We calculate minimum direct gaps for 17 crystals that contain gallium with LDA, using GPAW, and list them below. These calculations use structures relaxed earlier with r2SCAN. The calculations do not produce the mean atomic mass. The formula determines it.

| crystal | structure | minimum direct gap (eV) | mean atomic mass (u) |
|---|---|---|---|
| GaTlSe2 | I4/mcm | 0.33 | 108.01 |
| AlGa2PN2 | I-4m2 | 0.40 | 37.57 |
| Ga6As5P | Cm | 0.52 | 68.66 |
| Ga3Ru | P4_2/mnm | 0.68 | 77.56 |
| Ga8As5P3 | P2 | 0.80 | 64.08 |
| ScGaIn4N6 | P3 | 0.86 | 54.83 |
| Sc2GaInSe6 | R3 | 0.91 | 74.83 |
| GaAlAs2 | Pmn2_1 | 1.03 | 61.64 |
| GaP | P4_2/mnm | 1.31 | 50.35 |
| Y3Sc2Ga3N8 | Cm | 1.38 | 42.37 |
| GaAlP2 | Pmn2_1 | 1.47 | 39.66 |
| ScGa2N3 | Immm | 1.64 | 37.74 |
| YGaN2 | C2/m | 1.69 | 46.66 |
| Ga2CdO4 | spinel | 1.73 | 45.12 |
| Sr2NbGaO6 | Fm-3m | 3.30 | 43.39 |
| ScAl2GaO6 | P-3m1 | 3.39 | 26.46 |
| ScAl2GaN4 | Pm | 3.41 | 28.08 |

As a rule, where the mean atomic mass is higher, the minimum direct gap is smaller. Compare GaP with AlGa2PN2: the mean atomic mass of GaP is higher at 50.35 u (against 37.57 u), but its minimum direct gap of 1.31 eV is larger than the 0.40 eV of AlGa2PN2. The minimum direct gap of AlGa2PN2, 0.40 eV, differs clearly from that of ScGa2N3, 1.64 eV, although their mean atomic masses are close (37.57 u and 37.74 u). The 3 crystals that contain oxygen have a mean minimum direct gap of 2.81 eV, the rest 1.17 eV.